## Chlorine-doped crystals that contain sulfur compared by maximum gap near the Fermi level and substitution energy

Take 8 chlorine-doped crystals that contain sulfur. Their maximum gap near the Fermi level and substitution energy, as listed below, were obtained from r2SCAN+D3(BJ) calculations in GPAW 26.7.0.

```
crystal,crystal structure,defect,max. gap near the Fermi level (eV),substitution energy (eV)
WMoTeS3,P3m1,"Cl-doped, cell of 24 atoms",0.2,1.59
W2SeS3,P3m1,"Cl-doped, cell of 24 atoms",0.5,0.95
ZrHfSe2S2,P-3m1,"Cl-doped, cell of 24 atoms",0.9,-0.43
HfSnSeS3,P3m1,"Cl-doped, cell of 24 atoms",1.0,0.08
PtSn2S6,C2/m,"Cl-doped, cell of 27 atoms",1.2,0.23
HfS2,CdI2 type,"Cl-doped, cell of 27 atoms",1.5,0.01
HfSnS4,P3m1,"Cl-doped, cell of 24 atoms",1.5,0.06
BiSI,Pnma,"Cl-doped, cell of 24 atoms",2.1,-0.46
```

Cl-doped BiSI has the largest maximum gap near the Fermi level here, 2.1 eV. Cl-doped WMoTeS3 has the smallest, 0.2 eV. Put the substitution energy next to the maximum gap near the Fermi level. Where the substitution energy is higher, the maximum gap near the Fermi level is mostly smaller. Not every pair follows this. For Cl-doped PtSn2S6, the substitution energy is 0.23 eV, above the -0.43 eV of Cl-doped ZrHfSe2S2. But the maximum gap near the Fermi level of Cl-doped PtSn2S6 is 1.2 eV, which is larger than the 0.9 eV of Cl-doped ZrHfSe2S2.